# Computed formation energy, density of states near the Fermi level and maximum zone-centre phonon frequency without LO shift for crystals of space group P-3m1

For 6 crystals of space group P-3m1 I have computed the formation energy, density of states near the Fermi level and maximum zone-centre phonon frequency without LO shift with revPBE, using SIESTA. The results are collected in the table below.

```
crystal  formation energy (eV/atom)  DOS within 0.2 eV of the Fermi level (states/eV per atom)  max. phonon at Γ, no LO shift (cm⁻¹)
RuMoN2                       0.0673                                                        0.9                                513.27
CoCu2                        0.1055                                                        0.8                                221.74
CrMoN2                      -0.4814                                                        0.7                                618.98
VMoN2                       -0.8138                                                        0.5                                604.67
TiMoN2                      -1.0345                                                        0.3                                581.45
AlMoN2                      -0.7148                                                        0.3                                693.48
```

Looking down the table, I see that the crystals with a higher density of states near the Fermi level mostly show a higher formation energy too. A counterexample: RuMoN2 (density of states near the Fermi level 0.9 states/eV per atom, formation energy 0.0673 eV/atom) and CoCu2 (density of states near the Fermi level 0.8 states/eV per atom, formation energy 0.1055 eV/atom). The density of states near the Fermi level of RuMoN2 is higher, yet its formation energy is lower.